### Table of density and volume per atom for crystals that contain sodium

This table gives calculated values of the density and volume per atom for 14 crystals that contain sodium. The calculations were carried out with SevenNet-l3i5+D3(BJ) in SevenNet. The mean atomic mass is not a result of the calculations. It follows directly from the chemical formula.

| crystal | density (g/cm³) | volume per atom (Å³) | mean atomic mass (u) |
|---|---|---|---|
| Na3SbTe4 (I-43m) | 4.953 | 29.38 | 88 |
| NaHfNbPbO6 (F-43m) | 7.384 | 13.44 | 60 |
| Na6CdBr8 (Fm-3m) | 3.630 | 27.13 | 59 |
| NaTa3Zn2O10 (P4/mmm) | 6.296 | 14.12 | 54 |
| Na2La2Sn3O10 (I4/mmm) | 5.774 | 14.21 | 49 |
| Na2TaNbO6 (Fm-3m) | 5.489 | 12.58 | 42 |
| NaScSn2O6 (P4/mmm) | 5.225 | 12.76 | 40 |
| Na3SbS4 (I-43m) | 3.077 | 21.51 | 40 |
| KNaNiF4 (I4mm) | 3.272 | 14.27 | 28 |
| KNaFeF4 (I4mm) | 3.022 | 15.22 | 28 |
| NaVO2 (R-3m) | 4.124 | 10.66 | 26 |
| Na3V6N11 (P4bm) | 3.281 | 13.38 | 26 |
| Na2InH4ClO4 (P4/nmm) | 2.784 | 13.14 | 22 |
| NaF (rock salt) | 2.822 | 12.36 | 21 |

The density ranges from 2.784 g/cm³ for Na2InH4ClO4 to 7.384 g/cm³ for NaHfNbPbO6. A higher density usually goes together with a higher mean atomic mass in this table. A case that does not fit is that of NaVO2 and Na3SbS4. The density is 4.124 g/cm³ for NaVO2 and 3.077 g/cm³ for Na3SbS4, and the mean atomic mass is 26 u and 40 u, so the crystal with the higher density here has the lower mean atomic mass. The lower density of Na3SbS4 compared with NaVO2 comes from the space its atoms occupy. The volume per atom is 21.51 Å³ for Na3SbS4 and 10.66 Å³ for NaVO2, which outweighs the heavier atoms of Na3SbS4. The mean density is 5.297 g/cm³ among the 7 crystals that contain oxygen and 3.437 g/cm³ among those that do not.